### A table of crystals that contain barium and their density, band gap and mean nearest-neighbour distance

Here are 15 crystals that contain barium with their density, band gap and mean nearest-neighbour distance. None of these numbers were measured. They come from PBE calculations run in VASP.

```
crystal        structure  density (g/cm³)  band gap (eV)  mean nearest-neighbour distance (Å)
Ba3La2Bi3          P-4m2              6.6            0.0                                3.512
BaMnSb2           I4/mmm              5.9            0.0                                3.055
Ba3SbN             Pm-3m              5.4            0.0                                2.991
Ba2CaSbN          P4/mmm              4.9            0.0                                2.842
BaTiS3          P6_3/mmc              4.0            0.0                                2.629
BaNiSbF           P4/nmm              6.2            0.0                                2.605
Ba2SeS3               P1              4.0            1.2                                2.529
BaMnO2              R-3m              5.9            0.2                                2.445
Ba7CaZr8O24        Pm-3m              5.8            3.1                                2.283
Ba2SrHf4PbO12     I4/mmm              8.5            3.7                                2.251
BaSn2PbO6          Fm-3m              7.8            0.7                                2.251
BaZnF4            Cmc2_1              4.9            4.5                                2.143
BaSrMnCoO5          Pmmm              5.8            0.0                                2.097
Ba3Ti4PbO12         I4mm              6.1            2.0                                2.059
Ba2CaTi3O9          Amm2              5.1            2.3                                2.043
```

Ba3La2Bi3 has the largest mean nearest-neighbour distance in the table, at 3.512 Å. Ba2CaTi3O9 has the smallest, at 2.043 Å. The mean nearest-neighbour distance and the band gap tend to move in opposite directions. Where the mean nearest-neighbour distance is larger, the band gap is usually smaller. Not every crystal fits. Ba2SeS3 has a larger mean nearest-neighbour distance than BaSrMnCoO5, 2.529 Å against 2.097 Å. Yet its band gap is larger, 1.2 eV against 0.0 eV. Similar mean nearest-neighbour distance does not mean similar band gap. Ba7CaZr8O24 and BaSn2PbO6 show this, with a mean nearest-neighbour distance of 2.283 Å and 2.251 Å but a band gap of 3.1 eV and 0.7 eV.